## Computed defect formation energy and maximum gap near the Fermi level of point defects in crystals that contain oxygen

The table below lists the defect formation energy and maximum gap near the Fermi level of 18 point defects in crystals that contain oxygen, all calculated with r2SCAN+rVV10 in the unnamed plane-wave code.

```
crystal      crystal structure                                                                   defect  defect formation energy (eV)  max. gap near the Fermi level (eV)
MgO                  rock salt                                             Mg vacancy, cell of 53 atoms                         3.243                                5.62
Y2ScAlO6                    R3                         Sc-on-Y antisite (site 2 of 2), cell of 40 atoms                         0.559                                4.95
ScAl3O6                     R3                               Al vacancy (site 1 of 3), cell of 39 atoms                        12.582                                4.56
LaOF                      R-3m                                             La vacancy, cell of 23 atoms                        14.952                                4.11
Ba3SrMo4O16                 P1                              O vacancy (site 16 of 16), cell of 23 atoms                         5.397                                2.80
ZrTi2Pb3O9                  Cm                        Zr-on-Pb antisite (5-fold site), cell of 30 atoms                        -2.054                                2.61
ZrHf3O8                  P-4m2                                        Zr interstitial, cell of 49 atoms                         3.656                                2.60
HfTi3O8                   Immm                               Ti vacancy (site 1 of 2), cell of 35 atoms                        15.195                                2.05
Li2VAlO4                  Pmmn                                             Li vacancy, cell of 31 atoms                         2.180                                1.84
HgO                       Pnma                                              O vacancy, cell of 31 atoms                         0.510                                1.71
Ba3Nb2ZnO9               P-3m1                      O vacancy (next to 1 Nb and 1 Zn), cell of 29 atoms                         6.054                                1.61
LiBiO3                     R-3                                        Li interstitial, cell of 41 atoms                        -2.515                                1.58
Mg6NiO8                  Fm-3m                                             Mg vacancy, cell of 29 atoms                         9.325                                1.42
MnO                       R-3m                                              O vacancy, cell of 27 atoms                         1.132                                1.32
ZnO                   P4_2/mnm  O interstitial, +3% biaxial strain in the (001) plane, cell of 33 atoms                         1.077                                1.25
GaInCu2O4                 Pmma                O vacancy (next to 1 Cu, 2 Ga and 1 In), cell of 31 atoms                         4.146                                1.23
BaTi2PbO6                 Imm2                                             Ti vacancy, cell of 29 atoms                        13.680                                1.18
Y2Mn2O7                  Fd-3m                                             Mn vacancy, cell of 43 atoms                        12.466                                1.14
```

The largest maximum gap near the Fermi level in the table belongs to the Mg vacancy in MgO (5.62 eV), and the smallest to the Mn vacancy in Y2Mn2O7 (1.14 eV). Within this table, knowing the defect formation energy of a crystal gives little indication of its maximum gap near the Fermi level. A mean maximum gap near the Fermi level of 3.78 eV is found for the 3 crystals that contain aluminium, against 2.15 eV for all other entries.

The energies listed are those of neutral defects, taking the pure elements as the source and sink of the exchanged atoms.